# Table of minimum direct gap and shortest interatomic distance for crystals of two elements

The table lists the minimum direct gap and shortest interatomic distance of 14 crystals of two elements, which we calculate with r2SCAN+rVV10 in the unnamed code.

```
crystal     structure  minimum direct gap (eV)  shortest distance (Å)
SiS2     2H-MoS2 type                     0.69                   2.36
Rh2O3     tetradymite                     0.91                   1.98
GeSe         GeS type                     1.03                   2.56
BaH2            P-3m1                     1.15                   2.58
ZrSe2       CdI2 type                     1.34                   2.69
GaSe         P6_3/mmc                     1.47                   2.43
PbS              Cmcm                     1.49                   2.68
HfS3           P2_1/m                     1.50                   2.08
SnO              Cmce                     2.05                   2.14
NiCl2            R-3m                     2.43                   2.39
CdI2        CdI2 type                     3.11                   3.00
BeI2        CdI2 type                     3.36                   2.68
CdBr2          P6_3mc                     3.45                   2.78
BN               Fmm2                     5.13                   1.44
```

BN has the largest minimum direct gap in the table, 5.13 eV, and SiS2 has the smallest minimum direct gap, 0.69 eV. Sorting by shortest interatomic distance leaves the minimum direct gap without a clear pattern. A close match in shortest interatomic distance (2.69 Å for ZrSe2, 2.68 Å for BeI2) does not carry over to the minimum direct gap, which is 1.34 eV for ZrSe2 and 3.36 eV for BeI2.